## Table of densities for crystals that contain selenium

The table lists 10 crystals that contain selenium together with their densities, calculated with MACE-MPA-0 in MACE 0.3.16. Unlike the other columns, the mean atomic mass is obtained from the formula and not from calculation.

| crystal | density (g/cm³) | mean atomic mass (u) |
|---|---|---|
| Rb2K2SeS4 (Cmm2) | 2.5 | 50.70 |
| NiSe (zinc blende) | 6.1 | 68.83 |
| V2ZnSe4 (spinel) | 5.3 | 69.02 |
| Cu2HgGeSeS3 (Cm) | 5.6 | 71.93 |
| NaSbSe2 (R-3m) | 4.7 | 75.67 |
| Ga2Ag2Se3S (C2) | 5.2 | 78.02 |
| Ag3AsSe3 (R3c) | 6.0 | 90.78 |
| CuPbSe2 (P4/mmm) | 7.5 | 107.17 |
| Pd3Bi2Se2 (C2/m) | 9.4 | 127.88 |
| Pb4Te2SeS (P2/m) | 7.7 | 149.38 |

With respect to the density, the extremes are Pd3Bi2Se2 at 9.4 g/cm³ and Rb2K2SeS4 at 2.5 g/cm³. Crystals with a higher mean atomic mass tend to have a higher density as well.

A counterexample is provided by Ga2Ag2Se3S and NiSe. The mean atomic mass is 78.02 u for Ga2Ag2Se3S and 68.83 u for NiSe, so that of Ga2Ag2Se3S is higher. The density is 5.2 g/cm³ for Ga2Ag2Se3S and 6.1 g/cm³ for NiSe, so that of Ga2Ag2Se3S is lower. Although the atoms of Ga2Ag2Se3S are heavier, it is the less dense of the two, because they occupy more room: 24.899 Å³ per atom, against 18.682 Å³ for NiSe. Density being mean atomic mass divided by volume per atom, this accounts for the difference completely. A further exception is NaSbSe2, whose mean atomic mass of 75.67 u is higher than the 69.02 u of V2ZnSe4, while its density of 4.7 g/cm³ is lower than that of V2ZnSe4 (5.3 g/cm³). Density equals mean atomic mass over volume per atom. The volume per atom is 26.659 Å³ for NaSbSe2 and 21.490 Å³ for V2ZnSe4, and the larger volume of NaSbSe2 more than compensates for its heavier atoms. That is why NaSbSe2 is the less dense crystal.